# Calculated Fermi velocity and Grüneisen parameter of crystals of space group P4/mmm

Using VASP at the PBEsol level, we obtained the Fermi velocity and Grüneisen parameter of 8 crystals of space group P4/mmm, as listed below.

| crystal | mean Fermi velocity (×10⁵ m/s) | Grüneisen parameter at 300 K |
|---|---|---|
| Mg2AgAu | 12.168 | 2.2 |
| TaNbC2 | 8.686 | 1.9 |
| TiAlN2 | 6.738 | 1.8 |
| ScTiN2 | 6.619 | 1.9 |
| WMo3 | 4.822 | 1.7 |
| TiGa | 4.261 | 1.7 |
| AlCoCu2 | 3.573 | 1.9 |
| SrCa | 2.773 | 1.0 |

The Grüneisen parameter ranges from 1.0 for SrCa to 2.2 for Mg2AgAu. There is a clear tendency for the Grüneisen parameter to be larger in crystals whose Fermi velocity is higher. Exceptions do occur. TiAlN2 has a higher Fermi velocity than AlCoCu2 (6.738 ×10⁵ m/s against 3.573 ×10⁵ m/s), yet its Grüneisen parameter is smaller (1.8 against 1.9).